Mean nearest-neighbour distance, maximum zone-centre phonon frequency without LO shift and minimum optical phonon frequency of crystals of three elements

For each of 15 crystals of three elements, we calculated the mean nearest-neighbour distance, maximum zone-centre phonon frequency without LO shift and minimum optical phonon frequency with SevenNet-0, using SevenNet.

```
crystal      structure  mean nearest-neighbour distance (Å)  max. phonon at Γ, no LO shift (cm⁻¹)  min. optical phonon at Γ (cm⁻¹)
LiAgH2          Pmn2_1                                 1.82                               1229.46                            -39.0
IrMoO5            Amm2                                 1.91                                750.20                             81.8
Ti3Ta4C7            Cm                                 2.18                                601.49                             83.7
Co2IrSi6         P-3m1                                 2.31                                388.92                             26.0
Si6GeSn          P-42m                                 2.40                                400.28                            105.5
ScNi2Si2        I4/mmm                                 2.41                                479.85                            127.1
V4CoRu          P4/mmm                                 2.42                                228.42                             26.8
Si4Ge5Sn         I-4m2                                 2.45                                337.87                             46.6
Co3Ni3Ir           R3m                                 2.49                                300.58                             47.5
TiNbCo6         P4/mmm                                 2.55                                235.40                            121.1
ZrVSi4            P2/c                                 2.56                                373.59                             74.1
Nb2CdSe6      P4_2/mnm                                 2.57                                242.85                            -66.7
Mg2ZnS3          P-3m1                                 2.58                                314.61                             78.1
CeSO      half-Heusler                                 2.62                                293.89                             85.0
NdAuPb           P-3m1                                 3.02                                122.25                             42.6
```

ScNi2Si2 has the highest minimum optical phonon frequency in the set, at 127.1 cm⁻¹, while the lowest minimum optical phonon frequency belongs to Nb2CdSe6, at -66.7 cm⁻¹. Across the table, the minimum optical phonon frequency does not follow the maximum zone-centre phonon frequency without LO shift in any obvious way. Some frequencies in the table are listed as negative. By convention, these are imaginary frequencies, and they show that the structure, as given, is not stable.